### Results for the mean nearest-neighbour distance and density of crystals of two elements

Using VASP 6.6.1 and LAK, we determined the mean nearest-neighbour distance and density of 11 crystals of two elements. The table summarizes these results. The mean atomic mass was not a result of the calculations but followed from the chemical formula.

| crystal | structure | mean atomic mass (u) | mean nearest-neighbour distance (Å) | density (g/cm³) |
|---|---|---|---|---|
| ScN | WC type | 29 | 2.296 | 4.08 |
| TaW3 | Fm-3m | 183 | 2.789 | 18.21 |
| Si3Ge5 | P-43m | 56 | 2.445 | 4.10 |
| MoO3 | ReO3 type | 36 | 1.907 | 4.31 |
| Nb3Ga | Pm-3n | 87 | 2.710 | 7.93 |
| IrSn | P6/mmm | 155 | 2.752 | 12.66 |
| YSn3 | Cu3Au type | 111 | 3.371 | 6.82 |
| AlP | R-3m | 29 | 2.311 | 2.24 |
| AlOs | CsCl type | 109 | 2.606 | 13.24 |
| Si2Pb | P3m1 | 88 | 2.530 | 5.36 |
| VAl3 | I4/mmm | 33 | 2.659 | 3.75 |

Of the crystals listed, YSn3 had the largest mean nearest-neighbour distance (3.371 Å) and MoO3 the smallest (1.907 Å). The data showed a general tendency for the mean nearest-neighbour distance to be larger where the mean atomic mass was higher.

Against this tendency, the mean atomic mass of Si3Ge5 (56 u) exceeded that of VAl3 (33 u), while the mean nearest-neighbour distance of Si3Ge5, at 2.445 Å, was smaller than that of VAl3, at 2.659 Å. The mean nearest-neighbour distance of YSn3 (3.371 Å) and that of AlOs (2.606 Å) differed clearly, although their mean atomic mass was nearly the same, at 111 u and 109 u.